**Crystals that contain tellurium: maximum zone-centre phonon frequency without LO shift, bulk modulus, minimum optical phonon frequency and Debye temperature**

For 14 crystals that contain tellurium, the maximum zone-centre phonon frequency without LO shift, bulk modulus, minimum optical phonon frequency and Debye temperature were computed at the PET-MAD-S 1.6 level with UPET. The table gives the results.

```
crystal,"max. phonon at Γ, no LO shift (cm⁻¹)",bulk modulus (GPa),min. optical phonon at Γ (cm⁻¹),elastic Debye temperature (K)
Sc2GeTe (R-3m),250.1,62.4,111,352
Zn4TeSe2S (Pm),281.6,59.2,50,276
Ga6SbPTe4 (C2/m),201.4,55.0,29,251
GaCuTeSe (P3m1),277.5,54.3,47,235
Zn2Cd2TeSe2S (P3m1),305.8,51.8,29,217
Cd5PbTe6 (C2/m),123.4,47.4,19,187
Hg10TeSe8S (Cm),230.4,45.4,16,139
HgPbTe2 (P4/mmm),91.4,41.6,15,153
ZnPb3Te4 (Cmmm),123.0,41.2,-58,165
Cd3Te2Se (Imm2),172.0,40.4,32,159
HgCdTe2 (P3m1),141.9,38.9,26,147
Pb6TeSe2S3 (C2/m),188.3,37.3,31,182
K2YTe2F (Cmmm),184.4,36.0,17,206
NaYTeSe (R3m),206.1,34.0,105,238
```

Sc2GeTe reaches the highest Debye temperature in the table (352 K), while Hg10TeSe8S has the lowest (139 K). The table shows a tendency for the minimum optical phonon frequency to rise along with the Debye temperature. K2YTe2F and Cd3Te2Se go against this tendency. K2YTe2F has the higher Debye temperature (206 K against 159 K), yet its minimum optical phonon frequency, 17 cm⁻¹, is lower than that of Cd3Te2Se, 32 cm⁻¹. Imaginary phonon frequencies appear in the table with a minus sign. A structure that has one is not stable in the form computed here.